## Crystals that contain silicon: mean nearest-neighbour distance, effective hole mass and density

For 13 crystals that contain silicon, the mean nearest-neighbour distance, effective hole mass and density were calculated with PBEsol using Quantum ESPRESSO 7.5. The results are collected in the following table. Unlike the other columns, the mean atomic mass is derived from the formula alone and not from the calculations.

```
crystal             mean nearest-neighbour distance (Å)  mean atomic mass (u)  hole mass (mₑ)  density (g/cm³)
SiGeSn2O8 (Immm)                                  1.863                  38.8             1.4            6.230
SiC (P6_3mc)                                      1.885                  20.0             0.6            3.221
TiSi3O8 (Immm)                                    1.787                  21.7             1.4            4.237
ZrSiGeSnO8 (I-4m2)                                1.765                  36.6             2.4            5.380
ZrSi2C3 (P6_3mc)                                  1.937                  30.6             0.3            4.183
SiGe (R-3m)                                       2.391                  50.4             0.1            3.926
Hf2TiSiO8 (Imm2)                                  1.878                  46.7             1.8            7.221
SiSn3O8 (R-3)                                     1.904                  42.7             2.3            7.002
YTaSi2O8 (I-4m2)                                  1.717                  37.8             2.4            5.748
Cs2SiP2 (Ibam)                                    2.745                  71.2             0.7            3.704
Cd4SiGeO8 (P2/m)                                  1.979                  48.5             2.1            7.196
Si3SnO8 (P2)                                      1.784                  27.6             1.3            5.261
SiGeS3O (P1)                                      1.915                  35.5             1.3            2.808
```

Separating out the 9 crystals that contain oxygen gives a mean effective hole mass of 1.8 mₑ for this subset and 0.4 mₑ for the others. As a rule, though not without exceptions, a larger effective hole mass is accompanied by a higher density. The trend does not hold for all pairs. The effective hole mass of ZrSiGeSnO8 is larger than that of Hf2TiSiO8 (2.4 mₑ against 1.8 mₑ), but its density is lower (5.380 g/cm³ against 7.221 g/cm³).